**Computed minimum direct gap, formation energy and volume per atom of crystals of three elements**

For 20 crystals of three elements, the minimum direct gap, formation energy and volume per atom were calculated with PBE+D3 in SIESTA 5.4.2. The results are given below. The column for mean atomic mass is derived from the formula of each crystal and involves no calculation.

| crystal | structure | minimum direct gap (eV) | formation energy (eV/atom) | volume per atom (Å³) | mean atomic mass (u) |
|---|---|---|---|---|---|
| Cd2HgTe3 | P3m1 | 0.2 | −0.287 | 35.599 | 135 |
| BiSbTe3 | P2/m | 0.2 | −0.186 | 34.550 | 143 |
| Cd5Hg3Te8 | Cm | 0.2 | −0.274 | 35.104 | 137 |
| MgHgSe2 | P3m1 | 0.6 | −0.796 | 27.567 | 96 |
| HgPbSe2 | P3m1 | 1.0 | −0.337 | 33.898 | 141 |
| Sn4Se3S5 | Cm | 1.0 | −0.470 | 24.664 | 73 |
| ZnCdSe2 | Pmc2_1 | 1.1 | −0.593 | 25.334 | 84 |
| MgZn4Te5 | R3m | 1.4 | −0.404 | 30.135 | 92 |
| MgSnO2 | P4mm | 1.8 | −1.856 | 17.349 | 44 |
| LuInO3 | P6_3/mmc | 1.8 | −2.660 | 14.204 | 68 |
| AlGa5N6 | Cm | 2.1 | −0.826 | 11.500 | 38 |
| LiNO3 | R3m | 2.2 | −1.093 | 10.787 | 14 |
| Ag2BrCl | P4/nmm | 2.3 | −0.562 | 22.647 | 83 |
| LuInO3 | Pnma | 2.4 | −2.646 | 13.072 | 68 |
| Ba3Se2S | P-6m2 | 2.5 | −2.242 | 34.699 | 100 |
| Na6CdI8 | Fm-3m | 2.5 | −1.509 | 34.230 | 84 |
| Ag2IBr | P4/nmm | 2.6 | −0.481 | 26.295 | 106 |
| CaCdCl4 | C2/m | 3.7 | −1.956 | 26.274 | 49 |
| CsNaF2 | P4/mmm | 4.2 | −2.721 | 22.362 | 48 |
| CaMgF4 | Cmc2_1 | 6.7 | −3.851 | 12.850 | 23 |

The formation energy mostly decreases as the minimum direct gap increases, with some exceptions. One exception is Ag2IBr compared with LuInO3 (P6_3/mmc). Its minimum direct gap of 2.6 eV exceeds the 1.8 eV of LuInO3 (P6_3/mmc), while its formation energy of −0.481 eV/atom is higher than the −2.660 eV/atom of LuInO3 (P6_3/mmc). Of the crystals in the table, BiSbTe3 has the highest formation energy, at −0.186 eV/atom, and CaMgF4 has the lowest formation energy, at −3.851 eV/atom.